Using LDA calculations run in CP2K, the band gap and ionisation energy were determined for 11 single layers. The results are shown below. All structures entering these calculations had previously been relaxed with PBEsol.

```
crystal    band gap (eV)  ionisation energy (eV)
AlGaP2S6             1.4                     5.2
GaSe                 2.0                     5.9
Sb2S3                1.0                     5.5
AlCoP2S6             0.8                     4.8
MgMnH4O4             0.9                     1.4
GaTe                 1.5                     5.5
MnH2O2               1.0                     1.4
CaGeBr5Cl            1.7                     7.5
Sb2Se3               0.7                     5.3
Sb2SeS2              0.7                     5.3
ZnGeBr5Cl            1.5                     7.2
```

In these crystals, a higher ionisation energy generally goes along with a larger band gap. Comparing Sb2Se3 with MnH2O2 shows a departure from the tendency: Sb2Se3 has the higher ionisation energy (5.3 eV versus 1.4 eV) but the smaller band gap (0.7 eV versus 1.0 eV).

The same kind of departure appears for Sb2SeS2 and MgMnH4O4. The ionisation energy is higher for Sb2SeS2 than for MgMnH4O4 (5.3 eV and 1.4 eV), and yet the band gap of Sb2SeS2 is smaller (0.7 eV, compared with 0.9 eV). The ionisation energy is nearly identical for AlGaP2S6 and Sb2SeS2, at 5.2 eV and 5.3 eV, but their band gap differs markedly, being 1.4 eV and 0.7 eV respectively.